Here are the calculated mean nearest-neighbour distance and surface energy of 9 films with (11-20) faces. Method: PET-MAD-S 1.6, run in UPET 0.3.1.

| crystal | crystal structure | film | mean nearest-neighbour distance (Å) | surface energy (J/m²) |
|---|---|---|---|---|
| Pb2SeS(11-20) | R-3m | 8.6 Å | 2.767 | 0.3 |
| WP(11-20) | WC type | 6.4 Å | 2.395 | 2.4 |
| GePb4C3(11-20) | P3m1 | 7.9 Å | 2.293 | 0.7 |
| Zr2Hf2C3N(11-20) | R-3m | 4.9 Å | 2.248 | 3.7 |
| NbMoN2(11-20) | P-6m2 | 8.8 Å | 2.102 | 1.8 |
| Ge3C(11-20) | P3m1 | 5.4 Å | 2.078 | 0.7 |
| CoPtSeO(11-20) | R3m | 9.2 Å | 2.012 | 0.9 |
| Si2GeC(11-20) | R3m | 6.7 Å | 1.987 | 0.7 |
| CdAs2O6(11-20) | P-31m | 9.8 Å | 1.822 | 1.2 |

The mean nearest-neighbour distance is largest for Pb2SeS(11-20), with 2.767 Å, and smallest for CdAs2O6(11-20), with 1.822 Å. The surface energy and the mean nearest-neighbour distance show no clear relation in this table.